Below, 12 films with (010) faces are compared by their work function and density of states near the Fermi level, each calculated with r2SCAN+rVV10 as implemented in VASP 6.6.1. The geometries were taken from an earlier relaxation carried out with PBE.

```
crystal        crystal structure    film  work function (eV)  DOS within 0.2 eV of the Fermi level (states/eV per atom)
TaW2CN2(010)                Amm2   4.4 Å                 4.7                                                      0.886
Fe3Co2Ni(010)               Cmmm  11.7 Å                 4.9                                                      0.765
WMo(010)                    Cmmm  11.2 Å                 4.7                                                      0.659
Hf2TiN3(010)                Immm   4.5 Å                 2.8                                                      0.547
CuSe2(010)                  Pnnm  18.7 Å                 5.3                                                      0.514
NiPtGe2(010)              P2_1/m   3.6 Å                 5.1                                                      0.446
WSiGe(010)                  Cmcm  12.1 Å                 4.5                                                      0.433
NbWSi4(010)                 Cmmm   8.0 Å                 4.4                                                      0.382
PtSi(010)                   Pnma   5.5 Å                 5.0                                                      0.368
ZrTi5N6(010)                C2/m   9.2 Å                 3.2                                                      0.364
TiTa4WC6(010)               C2/m  14.1 Å                 4.1                                                      0.354
B2AsN(010)                  C2/m   3.9 Å                 5.0                                                      0.212
```

At one end of the range sits TaW2CN2(010), with a density of states near the Fermi level of 0.886 states/eV per atom. At the other end is B2AsN(010), with 0.212 states/eV per atom. The density of states near the Fermi level does not follow the work function in any clear way across this set.